### Crystals of space group C2: mean nearest-neighbour distance, minimum optical phonon frequency and shear modulus

I ran 12 crystals of space group C2 through UPET at the PET-OMat-S level. The table gives their mean nearest-neighbour distance, minimum optical phonon frequency and shear modulus. The mean atomic mass is not a result of the runs. It comes from the formula.

| crystal | mean nearest-neighbour distance (Å) | min. optical phonon at Γ (cm⁻¹) | mean atomic mass (u) | shear modulus (GPa) |
|---|---|---|---|---|
| K2Hg3Ge2Se8 | 2.56 | 18.4 | 97 | 5.53 |
| CdHg5Te6 | 2.74 | 20.2 | 157 | 9.60 |
| MgIn2Se2S2 | 2.53 | 68.2 | 68 | 14.03 |
| Al2GaIn2Sb5 | 2.73 | 53.4 | 96 | 22.95 |
| Na2HfWO6 | 2.05 | 92.2 | 50 | 28.78 |
| AlGa2In3As6 | 2.55 | 54.6 | 80 | 29.90 |
| Si11Sn | 2.38 | 100.7 | 36 | 55.02 |
| Cu2B2SeS3 | 2.05 | 77.2 | 40 | 57.92 |
| Li2Pd7Pt7 | 2.74 | 52.5 | 133 | 58.74 |
| Nb4AsP3 | 2.56 | 143.4 | 67 | 99.92 |
| TaNb3P4 | 2.54 | 132.4 | 73 | 110.19 |
| TiMoSi3Ge | 2.53 | 151.2 | 50 | 116.55 |

K2Hg3Ge2Se8 has the lowest shear modulus here, 5.53 GPa. At the other end is TiMoSi3Ge, with 116.55 GPa. If you sort by minimum optical phonon frequency, the shear modulus mostly rises along with it. A higher minimum optical phonon frequency tends to mean a higher shear modulus. The trend breaks for Na2HfWO6 and Li2Pd7Pt7. Their minimum optical phonon frequencies are 92.2 cm⁻¹ and 52.5 cm⁻¹, their shear moduli 28.78 GPa and 58.74 GPa. So Na2HfWO6 has the higher minimum optical phonon frequency but a lower shear modulus. The 3 crystals that contain indium have a mean shear modulus of 22.29 GPa. The others average 60.25 GPa.